Calculated formation energy, mean nearest-neighbour distance and density of crystals of space group Imm2 that contain tungsten

The formation energy, mean nearest-neighbour distance and density of 9 crystals of space group Imm2 that contain tungsten in this table come from HSE06 calculations in the unnamed plane-wave code. The atomic mass column is taken from the chemical formula alone.

\begin{tabular}{lrrrr}
\hline
crystal & formation energy (eV/atom) & mean atomic mass (u) & mean nearest-neighbour distance (Å) & density (g/cm³) \\
\hline
Pd3Rh5W & -0.12 & 113.07 & 2.651 & 13.4 \\
W4SiGe7 & 0.01 & 105.99 & 2.640 & 11.9 \\
W4Si3Ge5 & -0.08 & 98.56 & 2.619 & 11.4 \\
VIr4W3 & -0.30 & 171.42 & 2.609 & 19.5 \\
W4Si7Ge & -0.31 & 83.72 & 2.579 & 10.3 \\
V3Ir4W & -0.58 & 138.19 & 2.491 & 16.6 \\
HfTaWC3 & -0.54 & 96.55 & 2.214 & 14.4 \\
Al2W2S7O & -0.78 & 55.17 & 2.134 & 4.9 \\
Al2W2S5O3 & -1.21 & 52.50 & 2.026 & 5.6 \\
\hline
\end{tabular}

The highest formation energy belongs to W4SiGe7 (0.01 eV/atom), the lowest to Al2W2S5O3 (-1.21 eV/atom). The formation energy and the mean nearest-neighbour distance tend to rise together: a higher formation energy mostly comes with a larger mean nearest-neighbour distance. An exception: W4SiGe7 has a higher formation energy than Pd3Rh5W (0.01 eV/atom against -0.12 eV/atom), while its mean nearest-neighbour distance is smaller (2.640 Å against 2.651 Å).

These results say nothing about whether every listed crystal can be made, and some have never existed outside of paper.